Point defects in crystals that contain caesium: computed maximum atomic spin moment, gap between filled and empty levels and defect formation energy

The following maximum atomic spin moment, gap between filled and empty levels and defect formation energy of 14 point defects in crystals that contain caesium were calculated with Quantum ESPRESSO at the PBE level.

| crystal | crystal structure | defect | max. spin moment of an atom (μB) | gap between filled and empty levels (eV) | defect formation energy (eV) |
|---|---|---|---|---|---|
| CsBe2BO3F2 | R32 | B vacancy, cell of 35 atoms | 0.653 | 0.00 | 11.4 |
| Cs2TiGe3O9 | P6_3/m | Ge vacancy, cell of 29 atoms | 0.824 | 0.00 | 10.1 |
| CsMgCl3 | P6_3/mmc | Mg vacancy, cell of 29 atoms | 0.183 | 0.00 | 7.8 |
| CsRbGeF6 | F-43m | Cs vacancy, cell of 35 atoms | 0.044 | 0.00 | 7.1 |
| CsClO4 | F-43m | Cs vacancy, cell of 23 atoms | 0.057 | 0.00 | 5.8 |
| CsK3Cl4 | Pm-3m | K vacancy, cell of 31 atoms | 0.095 | 0.00 | 4.8 |
| CsSrCl3 | Cmcm | Cl vacancy (5-fold site), cell of 29 atoms | 0.034 | 0.29 | 4.5 |
| CsH | CsCl type | Cs interstitial, cell of 33 atoms | 0.036 | 0.00 | 3.5 |
| CsLiH4SO5 | Cm | H vacancy (site 2 of 3), cell of 23 atoms | 0.101 | 0.30 | 2.7 |
| Cs2PdCl4 | P4/mmm | Cl vacancy, cell of 27 atoms | 0.565 | 0.62 | 2.3 |
| Cs3Sb2Br9 | P-3m1 | H interstitial, cell of 29 atoms | 0.264 | 0.37 | 1.4 |
| Cs3RbCl4 | Cmmm | Cl interstitial, cell of 33 atoms | 0.415 | 0.68 | 0.9 |
| CsI | CsCl type | I vacancy, cell of 31 atoms | 0.016 | 0.02 | 0.3 |
| CsInWMoO8 | P3m1 | Cs interstitial, cell of 37 atoms | 0.111 | 0.20 | -0.4 |

In general, the gap between filled and empty levels is smaller where the defect formation energy is higher. The Cl vacancy in Cs2PdCl4 and the Cs interstitial in CsInWMoO8 go against this tendency: the Cl vacancy in Cs2PdCl4 has the higher defect formation energy (2.3 eV against -0.4 eV), yet its gap between filled and empty levels is larger (0.62 eV against 0.20 eV). The defect formation energy ranges from -0.4 eV for the Cs interstitial in CsInWMoO8 to 11.4 eV for the B vacancy in CsBe2BO3F2. Only neutral defects are considered. The pure elements serve as the source and sink for added or removed atoms.